### Calculated longitudinal speed of sound, bulk modulus, formation energy and Young's modulus of crystals that contain silver

For 10 crystals that contain silver, we calculated the longitudinal speed of sound, bulk modulus, formation energy and Young's modulus with PET-OMAD-S, using UPET, and collect the results in the following table.

```
crystal,longitudinal speed of sound (km/s),bulk modulus (GPa),formation energy (eV/atom),Young's modulus (GPa)
AgBr (zinc blende),2.755,35,-0.359,12.1
CdAg2SnS4 (Pmn2_1),3.962,58,-0.352,42.6
GaAg2BSe3S (P1),3.984,62,-0.281,57.9
Sc2CuAgS4 (I-42m),4.813,70,-1.154,34.8
CuAg2Pb (Pmn2_1),3.072,75,0.154,61.2
Mg3Cu2Ag3 (C222),4.209,82,-0.095,78.5
MgAg2 (Immm),3.866,82,-0.184,68.7
La2Al4Cu3Ag3 (Amm2),4.582,91,-0.326,106.2
MgAgN (Pnma),5.395,118,-0.028,125.8
AgIrRu2 (Pmmm),5.155,229,0.371,303.7
```

The formation energy ranges from -1.154 eV/atom for Sc2CuAgS4 to 0.371 eV/atom for AgIrRu2. Looking down the table, one sees that the Young's modulus mostly follows the formation energy: crystals with a higher formation energy usually have a higher Young's modulus. A comparison of CuAg2Pb with La2Al4Cu3Ag3 runs against this tendency: CuAg2Pb has a higher formation energy (0.154 eV/atom against -0.326 eV/atom), and yet its Young's modulus, 61.2 GPa, is lower than the 106.2 GPa of La2Al4Cu3Ag3. The 3 crystals that contain sulfur have a mean formation energy of -0.596 eV/atom, compared with -0.067 eV/atom for the remaining crystals.